Crystals that contain barium: density and volume per atom

We calculate the density and volume per atom of 8 crystals that contain barium. We use SevenNet-0 and run the calculations in SevenNet. The table below shows the results. The column of mean atomic mass needs no calculation. The formula determines it.

| crystal | density (g/cm³) | volume per atom (Å³) | mean atomic mass (u) |
|---|---|---|---|
| Ba2HfTiO6 (Fm-3m) | 7.116 | 13.93 | 60 |
| BaSrZrNbO6 (F-43m) | 5.771 | 14.53 | 51 |
| Ba2NbInO6 (P4/mmm) | 6.400 | 15.01 | 58 |
| BaFe2S3 (Cmcm) | 4.745 | 20.13 | 58 |
| Ba2ZrHfS3O3 (Cmmm) | 5.606 | 20.39 | 69 |
| Ba3SeO2 (I4/mmm) | 5.119 | 28.27 | 87 |
| BaMnSb2 (I4/mmm) | 5.824 | 31.06 | 109 |
| Ba3P (P6_3/mcm) | 3.016 | 60.97 | 111 |

As a rule, a higher mean atomic mass comes with a larger volume per atom. The rule is a tendency, not a law. An exception is Ba2HfTiO6 against Ba2NbInO6: Ba2HfTiO6 has the higher mean atomic mass of the two (60 u against 58 u), yet its volume per atom of 13.93 Å³ is smaller than that of Ba2NbInO6 (15.01 Å³). Group the crystals. Those that contain oxygen (5 of them) average 18.43 Å³ in volume per atom. The remaining ones average 37.39 Å³.